**Point defects in crystals that contain iridium: maximum atomic spin moment and density of states near the Fermi level**

Calculated values of maximum atomic spin moment and density of states near the Fermi level for 9 point defects in crystals that contain iridium follow. All runs used r2SCAN in the unnamed code. All calculations use structures relaxed earlier with PBE.

| crystal | crystal structure | defect | max. spin moment of an atom (μB) | DOS within 0.4 eV of the Fermi level (states/eV per atom) |
|---|---|---|---|---|
| VIr2RuO8 | Cmm2 | O vacancy (site 3 of 4), cell of 23 atoms | 0.896 | 0.4 |
| NiPd2IrGe2 | P2_1/m | Ni-on-Ge antisite (next to 3 Ir, 1 Ni and 5 Pd), cell of 24 atoms | 0.986 | 0.5 |
| IrMo3O8 | R-3 | O interstitial, cell of 25 atoms | 1.004 | 0.3 |
| Al6CoIr5 | Cmmm | Al-on-Ir antisite (site 3 of 3), cell of 36 atoms | 1.222 | 0.2 |
| Ti2CoIr | P4/mmm | Co vacancy, cell of 31 atoms | 1.661 | 0.6 |
| Pt3IrSi4 | Pm | Mn-doped, cell of 32 atoms | 1.744 | 0.2 |
| CoIrRu2 | P3m1 | 16.7% Au | 2.095 | 1.0 |
| Al2CuIr | Cmme | Fe-doped, cell of 32 atoms | 3.108 | 0.1 |
| FeCuIr4Se8 | F-43m | Fe-on-Ir antisite, cell of 28 atoms | 3.352 | 0.4 |

The maximum atomic spin moment does not follow the density of states near the Fermi level in any clear way here. CoIrRu2 with 16.7% Au has the highest density of states near the Fermi level in the table (1.0 states/eV per atom), and Fe-doped Al2CuIr has the lowest (0.1 states/eV per atom).